**Bulk modulus, longitudinal speed of sound, transverse speed of sound and density of crystals of space group Pm**

Logged here are 10 crystals of space group Pm with their bulk modulus, longitudinal speed of sound, transverse speed of sound and density, computed at the SevenNet-l3i5 level using SevenNet.

```
crystal        bulk modulus (GPa)  longitudinal speed of sound (km/s)  transverse speed of sound (km/s)  density (g/cm³)
BaNa4SrCd2Sb4               25.68                               2.733                               1.2             4.60
Rb2Cd8As5P                  28.87                               2.934                               1.6             5.44
TiNiMo2Ge8                 114.93                               4.587                               2.0             7.43
Ni2Cu3AgSn2                118.34                               4.048                               1.6             9.24
TaSi3Ge2C2                 122.98                               5.506                               2.6             5.75
Ta2Nb4HgSn                 172.44                               4.405                               1.8            11.56
FeRuSiP                    221.45                               6.839                               3.5             7.17
Ta2W2Si7Ge                 225.51                               6.010                               3.1             9.65
Ta2W3C2N3                  351.98                               5.902                               3.0            15.24
V2W3C2N3                   362.38                               6.865                               3.6            12.08
```

Taken across the table, the crystals with the higher bulk modulus mostly show the higher density too. It does not hold for TaSi3Ge2C2 against TiNiMo2Ge8: bulk modulus 122.98 GPa against 114.93 GPa, but density 5.75 g/cm³ against 7.43 g/cm³, so the density of TaSi3Ge2C2 is lower. Density runs from 4.60 g/cm³ for BaNa4SrCd2Sb4 up to 15.24 g/cm³ for Ta2W3C2N3.